Point defects in crystals that contain silicon: maximum gap near the Fermi level and maximum atomic spin moment

This table covers 14 point defects in crystals that contain silicon. Listed are maximum gap near the Fermi level and maximum atomic spin moment, calculated at the rSCAN level with VASP. Geometries come from an earlier relaxation with r2SCAN.

```
crystal       crystal structure                                      defect  max. gap near the Fermi level (eV)  max. spin moment of an atom (μB)
Ni2SiO4                  spinel                                     12.5% C                                0.29                             1.666
HfSi2Ge2SnN8                 P1  Si vacancy (site 2 of 2), cell of 27 atoms                                0.63                             0.596
ZrHfSi2O8                 P-4m2                                     12.5% N                                1.03                             0.582
MgSiN2                    I-42d                Si vacancy, cell of 31 atoms                                1.97                             0.579
Ge2SiN4                   I-42d                Si vacancy, cell of 27 atoms                                1.40                             0.563
Y2Si2O7                    C2/m                  Hf-doped, cell of 33 atoms                                4.70                             0.553
Si3SnO8                    Cmmm  Si vacancy (site 1 of 2), cell of 23 atoms                                3.81                             0.543
SiGe2SnO8                  Cmmm                Ge vacancy, cell of 23 atoms                                2.37                             0.529
Al2SiO5                     P-1                  Ga-doped, cell of 32 atoms                                5.69                             0.411
Cs2SiF6                   Fm-3m           Cu interstitial, cell of 37 atoms                                2.18                             0.336
SrSiO3                     C2/c                  Sb-doped, cell of 30 atoms                                1.75                             0.268
SiO2                     P3_221                  Al-doped, cell of 27 atoms                                6.10                             0.224
CaLi2SiO4                 I-42m         Ca-on-Li antisite, cell of 32 atoms                                5.51                             0.217
Mg2SiO4                   P-3m1                  Ga-doped, cell of 42 atoms                                5.21                             0.188
```

Values of maximum gap near the Fermi level range from 0.29 eV for Ni2SiO4 with 12.5% C to 6.10 eV for Al-doped SiO2. The table shows a tendency for maximum gap near the Fermi level to be smaller where maximum atomic spin moment is larger. Hf-doped Y2Si2O7 and Sb-doped SrSiO3 do not fit this pattern. Maximum atomic spin moment is larger for Hf-doped Y2Si2O7 (0.553 μB against 0.268 μB), while its maximum gap near the Fermi level is larger (4.70 eV against 1.75 eV). Averaged over the 3 crystals that contain nitrogen, maximum gap near the Fermi level is 1.33 eV. Over the other crystals it is 3.51 eV.